Values of mean nearest-neighbour distance and maximum atomic spin moment in films with (100) faces

Below are 11 films with (100) faces with their mean nearest-neighbour distance and maximum atomic spin moment, each calculated with PBE using VASP.

| crystal | crystal structure | film | mean nearest-neighbour distance (Å) | max. spin moment of an atom (μB) |
|---|---|---|---|---|
| FeCoNi(100) | Imm2 | 5.0 Å | 2.401 | 2.947 |
| FeNi2(100) | I4/mmm | 6.3 Å | 2.422 | 2.941 |
| Fe2Co(100) | Fmmm | 5.7 Å | 2.360 | 2.911 |
| Fe2Ni3(100) | C2/m | 3.6 Å | 2.409 | 2.838 |
| FeNi6(100) | C2/m | 4.1 Å | 2.407 | 2.751 |
| YCrO3(100) | Pnma | 5.6 Å | 1.969 | 2.717 |
| TaCrO4(100) | Cmmm | 6.5 Å | 1.893 | 2.585 |
| NbVO4(100) | I-4m2 | 5.8 Å | 1.891 | 1.517 |
| LiNiO2(100) | C2/m | 9.6 Å | 1.916 | 0.724 |
| CoRuSi2(100) | P2_1 | 13.8 Å | 2.325 | 0.656 |
| PtRuO4(100) | Cmmm | 9.7 Å | 1.962 | 0.267 |

The table places FeCoNi(100) at the top in maximum atomic spin moment with 2.947 μB and PtRuO4(100) at the bottom with 0.267 μB. A larger maximum atomic spin moment generally goes along with a larger mean nearest-neighbour distance in this table, although the trend is not strict. Compared with CoRuSi2(100), TaCrO4(100) has a larger maximum atomic spin moment (2.585 μB against 0.656 μB) and still a mean nearest-neighbour distance that is smaller (1.893 Å against 2.325 Å). The 5 crystals that contain iron have a mean maximum atomic spin moment of 2.878 μB, the others a mean of 1.411 μB.